For 11 crystals of three elements I computed the band gaps with SCAN. The calculations were carried out in VASP, and the table summarizes the results. Before these calculations, I had relaxed all structures with PBE. The mean atomic mass is given for reference and comes from the chemical formula, not from any calculation.

```
crystal,band gap (eV),mean atomic mass (u)
Zn3CdO4 (P3m1),0.48,46.57
HfSnS4 (Pc),0.57,70.91
KNbO3 (P4mm),1.94,36.00
Rb2SeBr6 (Fm-3m),2.00,81.04
LiAlS2 (R3m),2.06,24.51
Al4GaP5 (R3m),1.86,33.25
NiCu2Pt (P3m1),0.00,95.22
FeNi6Pt (Fm-3m),0.00,75.39
GeSnO4 (Pmn2_1),1.28,42.56
InPt5P (P4/mmm),0.00,160.17
MgSnO3 (I4/mcm),1.96,38.20
```

On the whole, the mean atomic mass falls as the band gap rises: where the band gap is larger, the mean atomic mass is mostly lower. I find a departure from this tendency in Rb2SeBr6 and GeSnO4. The band gap is 2.00 eV for Rb2SeBr6 and 1.28 eV for GeSnO4, so it is larger for Rb2SeBr6, yet the mean atomic mass of Rb2SeBr6, 81.04 u, is higher than the 42.56 u of GeSnO4.

A further exception is found for MgSnO3 and Al4GaP5: MgSnO3 has the larger band gap (1.96 eV against 1.86 eV), yet its mean atomic mass of 38.20 u is higher than the 33.25 u of Al4GaP5. The mean band gap is 0.00 eV among the 3 crystals that contain platinum and 1.52 eV among those that do not.